### Calculated basal-plane lattice thermal conductivity at 300 K, elastic constant C44 and effective hole mass for crystals that contain antimony

The table lists the basal-plane lattice thermal conductivity at 300 K, elastic constant C44 and effective hole mass of 9 crystals that contain antimony, calculated with PBEsol in VASP.

```
crystal             basal-plane lattice thermal conductivity at 300 K (W/(m K))  C44 (GPa)  hole mass (mₑ)
CuSbS2 (P3m1)                                                               2.8         26           0.419
Ca3Sb2 (P-3m1)                                                              2.2         24           0.263
Al3SbAsP (P3m1)                                                            29.7         31           0.244
BaMg2Sb2 (P-3m1)                                                            6.4         29           0.224
B2SbAs (P-4m2)                                                            321.8        119           0.220
Al3Sb2As (P3m1)                                                            29.5         27           0.181
Al2InSb3 (P3m1)                                                            14.9         23           0.113
Al2GaSb2As (I-4m2)                                                         23.7         41           0.110
CsZnSb (P-6m2)                                                              2.6         11           0.110
```

For the majority of entries, a higher elastic constant C44 is accompanied by a higher basal-plane lattice thermal conductivity at 300 K. CuSbS2 and Al2InSb3 depart from this tendency. CuSbS2 has the higher elastic constant C44 (26 GPa against 23 GPa), yet its basal-plane lattice thermal conductivity at 300 K (2.8 W/(m K)) is lower than that of Al2InSb3 (14.9 W/(m K)). B2SbAs has the highest basal-plane lattice thermal conductivity at 300 K in the table (321.8 W/(m K)), and Ca3Sb2 the lowest basal-plane lattice thermal conductivity at 300 K (2.2 W/(m K)).